Using SIESTA with LDA+U, I calculated the effective hole mass, volume per atom and effective electron mass of 8 crystals that contain oxygen, and these are the values.

```json
[
  {"crystal": "ZrTiSn2O6 (P4mm)", "hole mass (mₑ)": 0.46, "volume per atom (Å³)": 13.1, "electron mass (mₑ)": 0.30},
  {"crystal": "TiSnPb2O6 (P4mm)", "hole mass (mₑ)": 0.67, "volume per atom (Å³)": 12.9, "electron mass (mₑ)": 0.39},
  {"crystal": "BaCu2O2 (I4_1/amd)", "hole mass (mₑ)": 0.85, "volume per atom (Å³)": 15.6, "electron mass (mₑ)": 0.35},
  {"crystal": "SrCaTiSnO6 (Pmmm)", "hole mass (mₑ)": 1.08, "volume per atom (Å³)": 12.3, "electron mass (mₑ)": 0.41},
  {"crystal": "LiTiSnSbO6 (R3)", "hole mass (mₑ)": 1.19, "volume per atom (Å³)": 11.5, "electron mass (mₑ)": 1.01},
  {"crystal": "Li8GeSnO8 (Amm2)", "hole mass (mₑ)": 1.49, "volume per atom (Å³)": 9.8, "electron mass (mₑ)": 0.59},
  {"crystal": "SiGeSn2O8 (Cmm2)", "hole mass (mₑ)": 1.49, "volume per atom (Å³)": 10.3, "electron mass (mₑ)": 0.22},
  {"crystal": "Li8SnPbO8 (Amm2)", "hole mass (mₑ)": 1.53, "volume per atom (Å³)": 10.5, "electron mass (mₑ)": 0.54}
]
```

The largest effective hole mass I found is that of Li8SnPbO8 (1.53 mₑ). The smallest effective hole mass is that of ZrTiSn2O6 (0.46 mₑ). In general, where the effective hole mass is larger, the volume per atom tends to be smaller. One exception is Li8SnPbO8: its effective hole mass is larger than that of Li8GeSnO8 (1.53 mₑ against 1.49 mₑ), yet its volume per atom is larger (10.5 Å³ against 9.8 Å³). The 3 crystals that contain lithium have a mean effective hole mass of 1.40 mₑ, the others one of 0.91 mₑ.

The calculations say nothing about whether each of these crystals can actually be made. Some are known only on paper.